**Maximum shift of a host atom and outward shift of the neighbours for a set of point defects in crystals that contain arsenic**

This table covers 12 point defects in crystals that contain arsenic. For each, it gives the maximum shift of a host atom and outward shift of the neighbours, calculated with SevenNet-l3i5+D3(BJ) in SevenNet.

\begin{tabular}{lrrrr}
\hline
crystal & crystal structure & defect & max. shift of a host atom (Å) & mean outward shift of neighbours (Å) \\
\hline
Al5In2AsP6 & R3m & In-on-Al antisite (site 1 of 5), cell of 42 atoms & 0.16 & 0.152 \\
AlAs & wurtzite & Al-on-As antisite, cell of 36 atoms & 0.14 & 0.107 \\
BAs & zinc blende & As vacancy, cell of 31 atoms & 0.03 & -0.026 \\
Ga3InAs4 & R3m & As-on-In antisite, cell of 32 atoms & 0.09 & -0.065 \\
Al4GaAs2P3 & R3m & P-on-As antisite (next to 1 Al and 3 Ga), cell of 30 atoms & 0.09 & -0.075 \\
As2Se3 & C2/m & Se vacancy (site 1 of 3), cell of 29 atoms & 0.50 & -0.191 \\
GaAs & zinc blende & Ga vacancy, cell of 31 atoms & 0.31 & -0.305 \\
Al4SbAs3 & R3m & Al vacancy (site 3 of 4), cell of 31 atoms & 0.36 & -0.330 \\
AlInAs2 & P-4m2 & As vacancy, +2\% biaxial strain in the (001) plane, cell of 31 atoms & 0.77 & -0.440 \\
Al2SbAs & R3m & As vacancy, cell of 27 atoms & 1.50 & -0.494 \\
Al5SbAs3P & R3m & As vacancy (site 1 of 3), cell of 29 atoms & 1.37 & -0.512 \\
In3SbAs2 & P3m1 & As vacancy (site 1 of 4), cell of 35 atoms & 0.91 & -0.519 \\
\hline
\end{tabular}

The As vacancy in Al2SbAs has the largest maximum shift of a host atom, 1.50 Å. The As vacancy in BAs has the smallest maximum shift of a host atom, 0.03 Å. The maximum shift of a host atom largely runs against the outward shift of the neighbours. Crystals with a larger outward shift of the neighbours mostly show a smaller maximum shift of a host atom.

Compare the In-on-Al antisite in Al5In2AsP6 with the As-on-In antisite in Ga3InAs4. The outward shift of the neighbours of the In-on-Al antisite in Al5In2AsP6 is larger, at 0.152 Å against −0.065 Å. But its maximum shift of a host atom is larger, at 0.16 Å against 0.09 Å. The As vacancy in Al2SbAs and the As vacancy in In3SbAs2 also break the trend. The As vacancy in Al2SbAs has the larger outward shift of the neighbours (−0.494 Å vs. −0.519 Å), yet its maximum shift of a host atom is larger than that of the As vacancy in In3SbAs2 (1.50 Å vs. 0.91 Å). For the 4 crystals that contain antimony, the maximum shift of a host atom averages 1.04 Å. The remaining crystals average 0.26 Å.